For 11 crystals of space group Cm that contain antimony, the mean nearest-neighbour distance, formation energy and lattice parameter b were calculated with LDA, using GPAW, and the results are collected in the table.

```
crystal        mean nearest-neighbour distance (Å)  formation energy (eV/atom)  b (Å)
AlGa2InSb4                                  2.6358                       -0.13   4.35
AlGa2InSb3As                                2.5571                       -0.15   4.28
Ga2SbP                                      2.4293                       -0.19   4.05
AlGa2InSb2As2                               2.5081                       -0.21   4.21
Al3Ga5Sb4As4                                2.4953                       -0.22   4.13
Bi3SbTe4S2                                  2.8802                       -0.25   4.20
Ga4SbAsP2                                   2.4019                       -0.25   3.97
AlGa2InSbAs3                                2.4800                       -0.25   4.13
Ni3Sn2Sb2                                   2.5347                       -0.27   3.98
Al3Ga2SbAs2P2                               2.4033                       -0.37   3.99
Ca2Mg3CdSb4                                 2.8743                       -0.70   4.58
```

The lattice parameter b spans from 3.97 Å for Ga4SbAsP2 to 4.58 Å for Ca2Mg3CdSb4. In most pairs of crystals, the one with the larger lattice parameter b also has the larger mean nearest-neighbour distance. AlGa2InSbAs3 and Ni3Sn2Sb2 go against this tendency: AlGa2InSbAs3 has the larger lattice parameter b (4.13 Å against 3.98 Å), yet its mean nearest-neighbour distance is smaller, 2.4800 Å against 2.5347 Å. Splitting the table into the 3 crystals that contain phosphorus and the rest gives mean lattice parameter b values of 4.00 Å and 4.23 Å.